Listed below are 13 crystals of four elements with their Poisson's ratio, maximum zone-centre phonon frequency without LO shift, longitudinal speed of sound and bulk modulus. All values were computed with MACE-MPA-0+D3(BJ) using MACE 0.3.16.

| crystal | structure | Poisson's ratio | max. phonon at Γ, no LO shift (cm⁻¹) | longitudinal speed of sound (km/s) | bulk modulus (GPa) |
|---|---|---|---|---|---|
| ScAlCu2O4 | C2/m | 0.33 | 720.14 | 7.0 | 155.2 |
| Ga2InCuO4 | P-6m2 | 0.31 | 688.63 | 5.9 | 143.8 |
| ZnCdGeO4 | Pmma | 0.33 | 719.99 | 6.0 | 147.5 |
| ZnCdHgTe3 | Cm | 0.35 | 174.60 | 3.1 | 44.2 |
| ZnSnSbP | I2_12_12_1 | 0.36 | 309.89 | 4.1 | 62.7 |
| Zn4CdTeSe4 | Imm2 | 0.35 | 231.38 | 3.9 | 56.6 |
| Ba2ZrPbO6 | P4/mmm | 0.27 | 697.51 | 5.6 | 131.7 |
| Sr2HfTiO6 | Amm2 | 0.25 | 800.37 | 6.5 | 146.5 |
| InCdAgSe3 | Cm | 0.40 | 209.54 | 3.3 | 46.2 |
| ZnCdPbO4 | Pmma | 0.36 | 563.10 | 4.7 | 121.8 |
| ScAlIn2N4 | P-42m | 0.34 | 643.02 | 6.1 | 134.2 |
| Si2GeSnO8 | Pmmm | 0.26 | 928.82 | 8.7 | 235.2 |
| Sr2ZrHfO6 | P4/m | 0.24 | 764.71 | 6.6 | 154.0 |

- The Poisson's ratio is highest for InCdAgSe3 and lowest for Sr2ZrHfO6, at 0.40 and 0.24 respectively.
- A higher Poisson's ratio mostly goes with a lower maximum zone-centre phonon frequency without LO shift in these crystals.
- An exception is ScAlCu2O4: its Poisson's ratio is higher than that of Ba2ZrPbO6 (0.33 against 0.27), yet its maximum zone-centre phonon frequency without LO shift is higher (720.14 cm⁻¹ against 697.51 cm⁻¹).
- Another exception concerns ZnSnSbP and ZnCdHgTe3. Although ZnSnSbP has a higher Poisson's ratio than ZnCdHgTe3 (0.36 against 0.35), its maximum zone-centre phonon frequency without LO shift is higher: 309.89 cm⁻¹ against 174.60 cm⁻¹.
- For the 8 members that contain oxygen, the mean Poisson's ratio is 0.29. For all other members it is 0.36.